Calculated change in volume per atom, maximum gap near the Fermi level and distance to the site's neighbours for point defects in crystals that contain sulfur

Using Quantum ESPRESSO 7.5 and PBE, the change in volume per atom, maximum gap near the Fermi level and distance to the site's neighbours were calculated for 15 point defects in crystals that contain sulfur, as listed in the table below.

| crystal | crystal structure | defect | change in volume (%) | max. gap near the Fermi level (eV) | mean distance to neighbours (Å) |
|---|---|---|---|---|---|
| Cu2S3O12 | R-3 | Cd-doped, cell of 34 atoms | 2.1 | 4.26 | 2.3021 |
| ZnS | P6_3mc | 6.25% Al | 1.4 | 1.95 | 2.3140 |
| Zn8SeS7 | Pm | 6.25% Al | 1.4 | 1.67 | 2.3170 |
| SiS2 | I-42d | 25% As | 2.1 | 1.29 | 2.3838 |
| Zn2SeS | P3m1 | 5.56% Li | -0.1 | 1.60 | 2.4481 |
| LaCuSO | P4/nmm | 25% As | 2.3 | 1.46 | 2.4522 |
| Cd4Se3S | P-43m | P-doped, cell of 32 atoms | -0.1 | 0.50 | 2.5266 |
| MgCd3S4 | Amm2 | 16.7% In | 2.3 | 1.15 | 2.5981 |
| ZnCdSeS | P3m1 | 11.1% Sb | 1.2 | 0.82 | 2.7572 |
| InAgS2 | I-42d | Pb-doped, cell of 32 atoms | 3.6 | 0.56 | 2.8460 |
| CdS | wurtzite | 12.5% Br | 5.5 | 0.97 | 2.8883 |
| PbS | I4/mmm | P-doped, −0.5% biaxial strain in the (001) plane, cell of 32 atoms | -0.3 | 0.27 | 2.9346 |
| Cd2SeS | P-4m2 | Br-doped, cell of 32 atoms | 2.0 | 0.64 | 2.9349 |
| MgPbSeS | Cm | 25% Cl, −1.6% biaxial strain in the (11-20) plane | 0.9 | 0.60 | 2.9411 |
| Pb2TeS | R-3m | 14.3% As | -1.7 | 0.52 | 3.0343 |

A larger distance to the site's neighbours tends to come with a smaller maximum gap near the Fermi level in this table. CdS with 12.5% Br does not fit this tendency. Its distance to the site's neighbours is larger than that of P-doped Cd4Se3S (2.8883 Å against 2.5266 Å), yet its maximum gap near the Fermi level is larger (0.97 eV against 0.50 eV). The same break in the trend shows up for Br-doped Cd2SeS and Pb-doped InAgS2. Although Br-doped Cd2SeS has the larger distance to the site's neighbours of the two (2.9349 Å versus 2.8460 Å), its maximum gap near the Fermi level (0.64 eV) is larger than that of Pb-doped InAgS2 (0.56 eV). Cd-doped Cu2S3O12 has the largest maximum gap near the Fermi level in the table, at 4.26 eV, and P-doped PbS the smallest, at 0.27 eV. On average, the maximum gap near the Fermi level comes to 0.46 eV for the 3 crystals that contain lead and to 1.41 eV for the remaining ones. Although the distance to the site's neighbours is almost the same for Cd-doped Cu2S3O12 and ZnS with 6.25% Al, at 2.3021 Å and 2.3140 Å, the maximum gap near the Fermi level differs clearly: 4.26 eV against 1.95 eV.